The table below lists the elastic constant C12, maximum zone-centre phonon frequency without LO shift and shear modulus of 15 crystals that contain carbon, as calculated with PET-OMAD-S in UPET 0.3.1. Unlike the other columns, the mean atomic mass comes from the formula of each crystal rather than from the calculations.

| crystal | C12 (GPa) | max. phonon at Γ, no LO shift (cm⁻¹) | mean atomic mass (u) | shear modulus (GPa) |
|---|---|---|---|---|
| AlB12C2 (R-3m) | 113.4 | 1076 | 12.05 | 176.04 |
| ZnCO3 (R-3c) | 106.8 | 1392 | 25.08 | 58.07 |
| Si5C (P3m1) | 52.5 | 727 | 25.41 | 58.06 |
| VAlC2 (P3m1) | 217.0 | 729 | 25.49 | 68.59 |
| Si9C (I-4) | 63.7 | 684 | 26.48 | 65.31 |
| TiC (rock salt) | 143.8 | 519 | 29.94 | 157.23 |
| V4InC3 (P6_3/mmc) | 109.0 | 685 | 44.33 | 122.07 |
| Si4Ge4SnC (R3m) | 54.1 | 728 | 53.36 | 35.90 |
| Ti3InC (Pm-3m) | 78.4 | 653 | 54.09 | 79.05 |
| Ti2Nb4C3 (P-3m1) | 90.9 | 643 | 55.93 | 64.83 |
| TiNb4AlC2 (P-6m2) | 105.6 | 635 | 58.81 | 78.39 |
| Hf3VC2N2 (R3m) | 132.1 | 663 | 79.81 | 162.83 |
| ZrTa4C5 (R-3m) | 162.6 | 691 | 87.51 | 162.41 |
| HfTa2CN2 (P3m1) | 151.9 | 664 | 96.74 | 138.31 |
| Ta6CN2 (P312) | 171.0 | 690 | 125.08 | 133.47 |

In general, a higher elastic constant C12 goes along with a higher shear modulus in these crystals, with some exceptions. One exception is VAlC2 compared with AlB12C2. Although the elastic constant C12 of VAlC2 is higher, at 217.0 GPa against 113.4 GPa, its shear modulus of 68.59 GPa is lower than the 176.04 GPa of AlB12C2. Looking at the shear modulus column, AlB12C2 stands at the top with 176.04 GPa, whereas Si4Ge4SnC, at 35.90 GPa, has the lowest shear modulus of the table.